Below are density of states near the Fermi level and work function of 12 films that contain aluminium. All values were calculated in SIESTA with PW91. Structures were relaxed beforehand with PBEsol.

```
crystal           crystal structure                     film  DOS within 0.2 eV of the Fermi level (states/eV per atom)  work function (eV)
Ti6Al5Ga(001)                  C2/m                   17.8 Å                                                      0.916                3.76
Y4AlNi3(001)                      –  11 Å, Al at the surface                                                      0.993                3.10
Al3Cu4(100)                    C2/m                   12.7 Å                                                      0.272                4.23
Al4Co3(001)                    C2/m                   13.5 Å                                                      0.970                4.04
Al3Ni2(0001)                      –  10 Å, Al at the surface                                                      0.244                3.87
Al2CoRu(110)                 P4/mmm                    6.2 Å                                                      1.063                4.65
Al2Ni2Pt(0001)                    –  10 Å, Pt at the surface                                                      0.504                4.12
SrAl2Si2(10-11)               P-3m1                    9.7 Å                                                      0.059                3.26
Al5CoNi2Rh2(100)               C2/m                    5.9 Å                                                      0.304                3.98
TiAl2Ni2(0001)                    –  10 Å, Ti at the surface                                                      0.533                1.75
Al2InNi2(0001)                    –  10 Å, In at the surface                                                      0.355                3.73
Al5Ni2Cu3(010)                   Cm                    4.0 Å                                                      0.489                4.41
```

Al2CoRu(110) has the largest work function (4.65 eV), TiAl2Ni2(0001) the smallest work function (1.75 eV). Density of states near the Fermi level and work function show no clear relation in this table.